Table of distance to the site's neighbours and change in volume per atom for point defects in crystals that contain molybdenum

This table gives the distance to the site's neighbours and change in volume per atom for 17 point defects in crystals that contain molybdenum. The values come from calculations with SevenNet-0, done in SevenNet 0.13.0.

```
crystal      crystal structure                      defect  mean distance to neighbours (Å)  change in volume (%)
W7Mo                     P-4m2                    7.14% Mn                            2.801                 -1.96
Al5CuWMo                P4/mmm  Pt-doped, cell of 32 atoms                            2.759                  0.73
Mo                         bcc                     12.5% W                            2.747                  0.48
TlMo3Te3                P6_3/m                    8.33% Se                            2.667                 -0.76
W2MoSi6                   Immm                    8.33% Ge                            2.664                  0.99
AlMoB                     Cmcm                       25% W                            2.368                  0.10
W3Mo5N8                  P-6m2                     12.5% S                            2.349                  6.35
Re3MoTe4S4                 R3m  Al-doped, cell of 48 atoms                            2.332                  0.27
MoSiC2                    P3m1                     16.7% P                            2.279                  8.11
Nb3Mo3N4                  P4mm                       25% C                            2.195                  1.20
MgMnMo2N4                P-3m1                     6.25% C                            2.080                 -0.16
WMoO6                     P4mm   F-doped, cell of 32 atoms                            2.008                  0.30
Mg3MoN4                 Pmn2_1  Ga-doped, cell of 32 atoms                            2.005                 -0.81
Sr2AlMoO6                Fm-3m  Ta-doped, cell of 40 atoms                            1.996                  0.11
MgMoO4                    P2/c   V-doped, cell of 24 atoms                            1.815                 -1.19
CaMoO4                  I4_1/a                     6.25% N                            1.764                  0.81
Ba3SrMo4O16                 P1   N-doped, cell of 48 atoms                            1.764                  0.35
```

The change in volume per atom is largest for MoSiC2 with 16.7% P, with 8.11 %. It is smallest for W7Mo with 7.14% Mn, with -1.96 %. Knowing the change in volume per atom of a crystal here says little about its distance to the site's neighbours.